## Table of Fermi velocity and density of states near the Fermi level for crystals that contain molybdenum

The Fermi velocity and density of states near the Fermi level given here for 7 crystals that contain molybdenum are results of rev-vdW-DF2 calculations run in VASP 6.6.1. All crystal structures had previously been relaxed using PBE. The mean atomic mass column is derived from the formula, not from the calculations.

| crystal | structure | mean Fermi velocity (×10⁵ m/s) | mean atomic mass (u) | DOS within 0.2 eV of the Fermi level (states/eV per atom) |
|---|---|---|---|---|
| W3Mo | P2/m | 7.3 | 161.9 | 0.50 |
| Ta2CoMo | Heusler | 3.3 | 129.2 | 0.74 |
| NbMoN2 | P-3m1 | 5.9 | 54.2 | 0.41 |
| TaRe2Mo | P2/m | 5.3 | 162.3 | 0.80 |
| WMo | Cmmm | 7.6 | 139.9 | 0.55 |
| TiMoN2 | R-3m | 5.1 | 43.0 | 0.57 |
| TaMoN2 | R-3m | 5.5 | 76.2 | 0.67 |

The values of Fermi velocity span from 7.6 ×10⁵ m/s for WMo down to 3.3 ×10⁵ m/s for Ta2CoMo. A higher density of states near the Fermi level mostly goes with a lower Fermi velocity in this table. WMo and NbMoN2 are one exception to this tendency: WMo has the higher density of states near the Fermi level (0.55 states/eV per atom against 0.41 states/eV per atom), yet its Fermi velocity is higher (7.6 ×10⁵ m/s against 5.9 ×10⁵ m/s). Crystals that contain tantalum, 3 in number, have a mean Fermi velocity of 4.7 ×10⁵ m/s, while the rest average 6.5 ×10⁵ m/s.